**Substitution energy and density of states near the Fermi level in point defects in crystals that contain aluminium**

The substitution energy and density of states near the Fermi level of 8 point defects in crystals that contain aluminium were calculated with r2SCAN in the unnamed code and are tabulated below.

| crystal | crystal structure | defect | substitution energy (eV) | DOS within 0.4 eV of the Fermi level (states/eV per atom) |
|---|---|---|---|---|
| AlInIr6 | P4/mmm | Co-doped, cell of 32 atoms | 0.252 | 0.92 |
| AlRu | CsCl type | Co-doped, cell of 32 atoms | 0.401 | 0.73 |
| AlNi | CsCl type | Mg-doped, cell of 32 atoms | 2.121 | 0.40 |
| Al | I4/mmm | In-doped, cell of 36 atoms | 0.838 | 0.35 |
| Zr2Al4C5 | R-3m | B-doped, cell of 33 atoms | 2.493 | 0.20 |
| TaNb3Al12 | P2/m | Ge-doped, cell of 32 atoms | 0.745 | 0.19 |
| Al3Pt2 | P-3m1 | Sn-doped, cell of 45 atoms | 1.466 | 0.17 |
| AlB2 | P6/mmm | Sn-doped, cell of 24 atoms | 3.860 | 0.14 |

The highest density of states near the Fermi level, 0.92 states/eV per atom, belongs to Co-doped AlInIr6, the lowest, 0.14 states/eV per atom, to Sn-doped AlB2. A higher substitution energy tends to go with a lower density of states near the Fermi level. The tendency does not hold for Mg-doped AlNi and Ge-doped TaNb3Al12: the substitution energy of Mg-doped AlNi is higher (2.121 eV against 0.745 eV), while its density of states near the Fermi level is higher (0.40 states/eV per atom against 0.19 states/eV per atom). B-doped Zr2Al4C5 and Sn-doped Al3Pt2 also depart from the tendency: B-doped Zr2Al4C5 has the higher substitution energy (2.493 eV against 1.466 eV), yet its density of states near the Fermi level is higher (0.20 states/eV per atom against 0.17 states/eV per atom).